The following table summarizes calculated band gap and electron affinity for 7 films with (100) faces. The calculations employed PBEsol as implemented in VASP 6.6.1.

| crystal | crystal structure | film | band gap (eV) | electron affinity (eV) |
|---|---|---|---|---|
| HfTiO4(100) | P2_1 | 14.6 Å | 2.289 | 5.02 |
| RbO(100) | Immm | 4.2 Å | 0.985 | 0.89 |
| Al2GaAs3(100) | I-4m2 | 10.1 Å | 0.677 | 4.53 |
| TiO2(100) | Pbcn | 9.1 Å | 2.417 | 5.37 |
| SiO2(100) | P4_32_12 | 10.1 Å | 2.346 | 4.55 |
| Cd3Te2Se(100) | Imm2 | 6.8 Å | 1.499 | 3.86 |
| NbAlO4(100) | P2_1 | 4.9 Å | 3.028 | 4.59 |

In general, the band gap is larger where the electron affinity is larger, although the relation is not strict. This tendency is not without exceptions. Although HfTiO4(100) has the larger electron affinity (5.02 eV against 4.55 eV for SiO2(100)), its band gap of 2.289 eV is smaller than that of SiO2(100), 2.346 eV. The electron affinity ranges from 0.89 eV for RbO(100) to 5.37 eV for TiO2(100).